### Table: defect formation energy and maximum shift of a host atom of point defects in crystals that contain indium

The table lists defect formation energy and maximum shift of a host atom for 9 point defects in crystals that contain indium, calculated with PET-OMat-S in UPET.

| crystal | crystal structure | defect | defect formation energy (eV) | max. shift of a host atom (Å) |
|---|---|---|---|---|
| AlGa2InAs4 | Pm | In-on-Ga antisite (site 1 of 2), cell of 32 atoms | 0.3 | 0.139 |
| InBi2SbTe6 | – | Te vacancy (next to 1 Bi and 2 Sb), sheet, cell of 19 atoms | 1.1 | 0.194 |
| In2AsP | Pm | In-on-P antisite (site 2 of 3), cell of 24 atoms | 2.0 | 0.219 |
| AlIn6Sb7 | R3 | Sb interstitial, cell of 43 atoms | 2.2 | 1.501 |
| Al3InSb2As2 | Pmm2 | Al vacancy (site 3 of 3), cell of 31 atoms | 2.6 | 0.426 |
| Al4GaInAs6 | C222 | As vacancy (next to 2 Al, 1 Ga and 1 In), cell of 23 atoms | 2.8 | 0.829 |
| AlIn2P3 | P3m1 | In interstitial, cell of 25 atoms | 3.4 | 2.711 |
| ScInO3 | R32 | In-on-Sc antisite, cell of 40 atoms | 4.9 | 0.073 |
| AlIn3N4 | R3m | In vacancy (site 1 of 3), cell of 31 atoms | 5.9 | 0.210 |

Of all entries, the In interstitial in AlIn2P3 has the largest maximum shift of a host atom at 2.711 Å, while the In-on-Sc antisite in ScInO3 has the smallest at 0.073 Å. Knowing the defect formation energy of a crystal here says little about its maximum shift of a host atom. Averaged over the 6 crystals that contain aluminium, the maximum shift of a host atom is 0.969 Å, against 0.162 Å for the remaining ones.